The table lists maximum zone-centre phonon frequency without LO shift, volume per atom, minimum optical phonon frequency and band gap for 9 crystals of space group P6_3mc, all calculated with PBEsol in SIESTA 5.4.2.

```json
[
  {"crystal": "ZnPbSe2", "max. phonon at Γ, no LO shift (cm⁻¹)": 213, "volume per atom (Å³)": 29.68, "min. optical phonon at Γ (cm⁻¹)": -25.53, "band gap (eV)": 0.89},
  {"crystal": "CdTe", "max. phonon at Γ, no LO shift (cm⁻¹)": 168, "volume per atom (Å³)": 33.85, "min. optical phonon at Γ (cm⁻¹)": 19.60, "band gap (eV)": 0.81},
  {"crystal": "ZnHgSe2", "max. phonon at Γ, no LO shift (cm⁻¹)": 225, "volume per atom (Å³)": 26.40, "min. optical phonon at Γ (cm⁻¹)": 20.95, "band gap (eV)": 0.00},
  {"crystal": "WC", "max. phonon at Γ, no LO shift (cm⁻¹)": 740, "volume per atom (Å³)": 12.54, "min. optical phonon at Γ (cm⁻¹)": 22.88, "band gap (eV)": 0.00},
  {"crystal": "MgZnSe2", "max. phonon at Γ, no LO shift (cm⁻¹)": 328, "volume per atom (Å³)": 24.82, "min. optical phonon at Γ (cm⁻¹)": 29.58, "band gap (eV)": 1.71},
  {"crystal": "KSnP", "max. phonon at Γ, no LO shift (cm⁻¹)": 313, "volume per atom (Å³)": 29.16, "min. optical phonon at Γ (cm⁻¹)": 41.60, "band gap (eV)": 0.82},
  {"crystal": "LiCuSb", "max. phonon at Γ, no LO shift (cm⁻¹)": 312, "volume per atom (Å³)": 17.49, "min. optical phonon at Γ (cm⁻¹)": 45.34, "band gap (eV)": 0.00},
  {"crystal": "LiZnSb", "max. phonon at Γ, no LO shift (cm⁻¹)": 276, "volume per atom (Å³)": 19.84, "min. optical phonon at Γ (cm⁻¹)": 62.02, "band gap (eV)": 0.50},
  {"crystal": "SnC", "max. phonon at Γ, no LO shift (cm⁻¹)": 643, "volume per atom (Å³)": 16.31, "min. optical phonon at Γ (cm⁻¹)": 74.24, "band gap (eV)": 0.97}
]
```

Sorting by volume per atom roughly reverses the order by maximum zone-centre phonon frequency without LO shift, with a larger volume per atom usually meaning a lower maximum zone-centre phonon frequency without LO shift. An exception is MgZnSe2 against LiCuSb. Its volume per atom is larger (24.82 Å³ against 17.49 Å³), yet its maximum zone-centre phonon frequency without LO shift is higher (328 cm⁻¹ against 312 cm⁻¹). The largest volume per atom in the table belongs to CdTe (33.85 Å³), the smallest volume per atom to WC (12.54 Å³). Imaginary frequencies are written as negative numbers in the phonon table. Any one of them shows that the structure is unstable in this form.